Computed density of states near the Fermi level and formation energy for a set of crystals that contain indium

The table below lists the density of states near the Fermi level and formation energy of 6 crystals that contain indium, as calculated with vdW-DF-C09 in SIESTA 5.4.2. The column of mean atomic mass is given for reference and follows from the formula alone.

| crystal | DOS within 0.2 eV of the Fermi level (states/eV per atom) | mean atomic mass (u) | formation energy (eV/atom) |
|---|---|---|---|
| InBSbAs (R3m) | 0.3 | 81 | 0.14 |
| Ga2In2AsN3 (R3m) | 0.1 | 61 | −0.23 |
| InSn4 (Ccce) | 0.5 | 118 | 0.03 |
| InBSbN (Pmm2) | 0.3 | 65 | 0.17 |
| GaIn2Se4 (P3m1) | 0.4 | 88 | −0.47 |
| In2Cu (I4/mcm) | 0.4 | 98 | 0.01 |

The densities of states near the Fermi level range from 0.1 states/eV per atom for Ga2In2AsN3 to 0.5 states/eV per atom for InSn4. When the crystals are compared in pairs, the one with the higher density of states near the Fermi level usually also has the higher mean atomic mass.